Density of states near the Fermi level and net spin moment per atom of films with (11-20) faces

Values of density of states near the Fermi level and net spin moment per atom for 8 films with (11-20) faces. They were calculated in GPAW 26.7.0 with RPBE. The crystal structures come from an earlier relaxation with PBEsol.

```
crystal          crystal structure                    film  DOS within 0.2 eV of the Fermi level (states/eV per atom)  net moment per atom (μB)
CoW(11-20)                 WC type                   5.4 Å                                                       1.09                      0.30
CoCu(11-20)                WC type                   4.9 Å                                                       1.07                      0.89
Co3Ag2Pd(11-20)                  –  8 Å, Pd at the surface                                                       1.06                      0.93
CoAg(11-20)                      –  8 Å, Ag at the surface                                                       1.00                      0.84
Co3CuAg2(11-20)                  –  8 Å, Cu at the surface                                                       0.95                      0.85
CrFeTe2(11-20)               P-3m1                   6.0 Å                                                       0.88                      1.26
AlCo3Ag2(11-20)                  –  8 Å, Al at the surface                                                       0.72                      0.82
Ta3V2N5(11-20)                   –   7 Å, V at the surface                                                       0.30                      0.34
```

Sorting by density of states near the Fermi level does not put the net spin moment per atom in any clear order. Similar density of states near the Fermi level does not mean similar net spin moment per atom here. CoW(11-20) and CoCu(11-20) have 1.09 states/eV per atom and 1.07 states/eV per atom, but 0.30 μB and 0.89 μB.